For 7 crystals of three elements, the effective electron mass, effective hole mass and band gap were calculated with r2SCAN using GPAW 26.7.0 and are given below.

\begin{tabular}{lrrr}
\hline
crystal & electron mass (mₑ) & hole mass (mₑ) & band gap (eV) \\
\hline
ScTaO4 (Pc) & 1.318 & 3.15 & 3.47 \\
ScInO3 (R32) & 0.372 & 1.41 & 3.51 \\
CsMgF3 (cubic perovskite) & 0.443 & 1.34 & 7.97 \\
In4TeS3 (P2\_1) & 0.441 & 0.70 & 1.48 \\
ZnSiN2 (R-3m) & 0.426 & 0.67 & 2.88 \\
Mg3HgS4 (P3m1) & 0.245 & 0.53 & 1.77 \\
Al3InAs4 (Amm2) & 0.310 & 0.23 & 1.58 \\
\hline
\end{tabular}

A larger effective hole mass is in general accompanied by a larger effective electron mass. One departure is seen for ScInO3, whose effective hole mass of 1.41 mₑ is larger than the 0.70 mₑ of In4TeS3, while its effective electron mass of 0.372 mₑ is smaller than the 0.441 mₑ of In4TeS3. The largest effective hole mass in the table is found for ScTaO4 (3.15 mₑ), the smallest for Al3InAs4 (0.23 mₑ).